Calculated values of volume per atom, formation energy and density for 15 crystals that contain antimony follow. Method: r2SCAN+rVV10. Program: VASP 6.6.1. The mean atomic mass is not a calculated result. It follows from the formula.

| crystal | volume per atom (Å³) | formation energy (eV/atom) | density (g/cm³) | mean atomic mass (u) |
|---|---|---|---|---|
| Ge2SnSb2Te6 (R3m) | 30.698 | -0.11 | 6.260 | 116 |
| GeSb2Te2S2 (R3m) | 26.961 | -0.12 | 5.591 | 91 |
| GeSb2Te3S (R3m) | 29.227 | -0.15 | 5.933 | 104 |
| Ag2PbSbI (P3m1) | 29.720 | -0.16 | 7.505 | 134 |
| InGeSbTe4 (Cm) | 30.808 | -0.19 | 6.311 | 117 |
| GeSb2S4 (I-4m2) | 22.699 | -0.22 | 4.644 | 63 |
| In2SbP (P-4m2) | 29.859 | -0.22 | 5.316 | 96 |
| NbFeSb (half-Heusler) | 17.213 | -0.27 | 8.699 | 90 |
| SnSb2TeSe3 (P1) | 28.668 | -0.29 | 6.013 | 104 |
| InGe2SbS5 (P3m1) | 22.087 | -0.40 | 4.529 | 60 |
| AlAgSb2S5 (P3m1) | 20.812 | -0.47 | 4.775 | 60 |
| Al2Ga2SbN3 (Cm) | 16.550 | -0.51 | 4.480 | 45 |
| ScSbSe3 (R3m) | 25.543 | -1.10 | 5.248 | 81 |
| Y2Pt2SbAs (R3m) | 22.627 | -1.31 | 9.353 | 127 |
| NiSb2F12 (P-1) | 12.374 | -2.48 | 4.743 | 35 |

- Range of the formation energy: from -2.48 eV/atom for NiSb2F12 to -0.11 eV/atom for Ge2SnSb2Te6.
- In most cases, the volume per atom is larger where the formation energy is higher.
- One case against the trend: for NbFeSb the formation energy is -0.27 eV/atom and the volume per atom is 17.213 Å³, for ScSbSe3 the formation energy is -1.10 eV/atom and the volume per atom is 25.543 Å³. The higher formation energy here comes with the smaller volume per atom.